Below are lattice parameter b, formation energy and volume per atom of 9 crystals of space group C222 that contain tin, all computed with r2SCAN in the unnamed code.

```
crystal   b (Å)  formation energy (eV/atom)  volume per atom (Å³)
WMo2Sn6    9.02                        0.34                19.451
Sn2CO6     9.02                       -1.15                16.369
AuPdSn8   11.68                       -0.06                24.777
NiCuSn8   11.70                        0.06                23.337
In2AuSn2  11.84                       -0.08                25.052
ZnPtSn8   12.03                       -0.01                24.742
AgAuSn8   12.15                        0.09                25.630
Sn2Se6C   12.87                        0.26                33.816
Sn2Te6C   14.22                        0.46                43.785
```

Of all entries, Sn2Te6C has the largest volume per atom (43.785 Å³) and Sn2CO6 the smallest (16.369 Å³). By and large, the crystals with the larger volume per atom are also those with the larger lattice parameter b. Compare AuPdSn8 with NiCuSn8. With 24.777 Å³, AuPdSn8 has the larger volume per atom (against 23.337 Å³), yet its lattice parameter b of 11.68 Å is smaller than the 11.70 Å of NiCuSn8. The 3 crystals that contain carbon have a mean volume per atom of 31.323 Å³. The others average 23.831 Å³.